Density, minimum direct gap and lattice parameter a of crystals of space group Ia-3

The table lists density, minimum direct gap and lattice parameter a for 8 crystals of space group Ia-3, all calculated with PBEsol in the unnamed plane-wave code.

| crystal | density (g/cm³) | minimum direct gap (eV) | a (Å) |
|---|---|---|---|
| Zn3P2 | 4.79 | 0.222 | 11.2692 |
| Be3P2 | 2.27 | 0.713 | 10.1308 |
| In2O3 | 7.03 | 1.039 | 10.1618 |
| Mg3P2 | 2.08 | 1.472 | 11.9869 |
| Ga2O3 | 6.21 | 2.578 | 9.2885 |
| La2O3 | 6.03 | 3.587 | 11.2810 |
| Sc2O3 | 3.91 | 3.868 | 9.7881 |
| Y2O3 | 5.12 | 4.144 | 10.5435 |

The largest minimum direct gap in the table is that of Y2O3 (4.144 eV), the smallest that of Zn3P2 (0.222 eV). Plotted against the minimum direct gap, the density would show no clear pattern for these entries. Replacing one element by the next one down its group does not change the minimum direct gap in one direction: Sc2O3 3.868 eV, Y2O3 4.144 eV, La2O3 3.587 eV. Averaged over the 5 crystals that contain oxygen, the minimum direct gap is 3.043 eV. The remaining crystals average 0.802 eV.